### Density, bulk modulus, shear modulus and mean nearest-neighbour distance across a set of crystals that contain zirconium

Calculated with SevenNet-l3i5 in SevenNet 0.13.0, the density, bulk modulus, shear modulus and mean nearest-neighbour distance of 16 crystals that contain zirconium are collected in the table below.

```
crystal      structure  density (g/cm³)  bulk modulus (GPa)  shear modulus (GPa)  mean nearest-neighbour distance (Å)
ZrHf3O8           P2_1              8.8                 214                 94.4                               2.1097
SrCaZr2O6         Pmm2              4.5                 117                 47.4                               2.1495
Zr6B5C            C2/m              5.9                 184                100.0                               2.4056
ZrHfGe2O8          I-4              7.0                 212                 83.8                               1.8531
ZrVWC2             R3m              9.3                 220                 94.5                               2.1390
ZrHf3C4          Pm-3m             11.0                 237                167.3                               2.3344
ZrGeO4         P-42_1m              5.5                 194                 95.4                               1.9588
ZrSi7C8            R3m              3.6                 186                 55.1                               1.9140
ZrVW2Si4            Pm              8.8                 194                 57.4                               2.5105
ZrTiSi3Ge           C2              5.2                 113                 62.8                               2.6334
CaLi2ZrS4           Pc              2.9                  52                 20.7                               2.5757
ZrTa3Si8            Cm              7.7                 170                 58.7                               2.5498
Zr3GeO8           P2/m              5.3                 198                 87.5                               2.0332
Zr2NbSiO8         Cmmm              5.1                 211                 94.5                               1.9198
LaLu3Zr4O14       R-3m              7.0                 163                 82.5                               2.1522
Zr3HfNbN5         Imm2              8.6                 264                111.4                               2.2584
```

In general, a higher shear modulus goes with a higher bulk modulus in this table. With a shear modulus of 100.0 GPa, Zr6B5C exceeds ZrHfGe2O8 (83.8 GPa) in this respect, yet the bulk modulus of Zr6B5C, 184 GPa, is lower than that of ZrHfGe2O8, 212 GPa. On average, the bulk modulus is 232 GPa for the 4 crystals that contain hafnium and 167 GPa for the rest. The highest bulk modulus in the table belongs to Zr3HfNbN5 (264 GPa), the lowest to CaLi2ZrS4 (52 GPa).

Some of these crystals exist only on paper, and calculations like these do not tell whether all of them can be made.